**Electron affinity and minimum direct gap of films with (110) faces, calculated values**

I computed the electron affinity and minimum direct gap for 8 films with (110) faces with vdW-DF-C09, using SIESTA, and collect the results in the following table. All structures were first relaxed with PBEsol, and I used them as they were.

| crystal | crystal structure | film | electron affinity (eV) | minimum direct gap (eV) |
|---|---|---|---|---|
| Rb3I2Br(110) | P4/mmm | 12.1 Å | 1.21 | 3.56 |
| RbInS2(110) | I-42d | 5.2 Å | 1.85 | 2.85 |
| ZrHfO4(110) | I4_1/a | 5.4 Å | 2.42 | 2.85 |
| GaP(110) | zinc blende | 17.3 Å | 4.20 | 1.67 |
| Ga2AsP(110) | – | 8 Å, As at the surface | 4.03 | 1.63 |
| Sc3In2N5(110) | I4/mmm | 9.1 Å | 3.33 | 0.78 |
| ScAuSn(110) | half-Heusler | 4.5 Å | 3.59 | 0.44 |
| Ga2PN(110) | – | 8 Å, N at the surface | 4.89 | 0.20 |

In most cases, the crystal with the larger minimum direct gap has the smaller electron affinity. Not every pair follows this. For GaP(110) the minimum direct gap is 1.67 eV and for Sc3In2N5(110) it is 0.78 eV, so GaP(110) has the larger minimum direct gap, yet the electron affinity of GaP(110), 4.20 eV, is larger than that of Sc3In2N5(110), 3.33 eV. Among these crystals, the minimum direct gap of Rb3I2Br(110) is largest, at 3.56 eV, while that of Ga2PN(110) is smallest, at 0.20 eV.